The table lists the density of states at the Fermi level, mean nearest-neighbour distance and density of 8 crystals that contain titanium, as calculated with RPBE in VASP 6.6.1. Unlike the other columns, the mean atomic mass follows from the formula alone.

| crystal | structure | mean atomic mass (u) | DOS at the Fermi level (states/eV per atom) | mean nearest-neighbour distance (Å) | density (g/cm³) |
|---|---|---|---|---|---|
| TiAl2 | I4/mmm | 34 | 0.517 | 2.827 | 3.39 |
| TiSi2 | Immm | 35 | 0.472 | 2.655 | 3.99 |
| TiVSi2 | Cmmm | 39 | 0.673 | 2.537 | 4.57 |
| TiGe2 | Immm | 64 | 0.614 | 2.790 | 6.36 |
| Hf3Ti3Al2Ni | Amm2 | 88 | 1.116 | 2.708 | 7.90 |
| TiAlW | P-6m2 | 86 | 0.465 | 2.661 | 8.78 |
| Hf3Ti3Al2Au | Amm2 | 103 | 0.901 | 2.803 | 8.82 |
| Hf3Ti3Al2Pt | Amm2 | 103 | 0.959 | 2.773 | 8.92 |

Crystals with a higher density mostly have a higher mean atomic mass as well. An exception is seen for TiAlW and Hf3Ti3Al2Ni: TiAlW has the higher density of the two (8.78 g/cm³ against 7.90 g/cm³), yet its mean atomic mass is lower (86 u against 88 u).

That Hf3Ti3Al2Ni is less dense than TiAlW despite heavier atoms is due to the room the atoms take up. Each occupies 18.5 Å³, compared with 16.3 Å³ in TiAlW, and density is mean atomic mass over volume per atom. The mean density is 8.55 g/cm³ for the 3 crystals that contain hafnium and 5.42 g/cm³ for all others.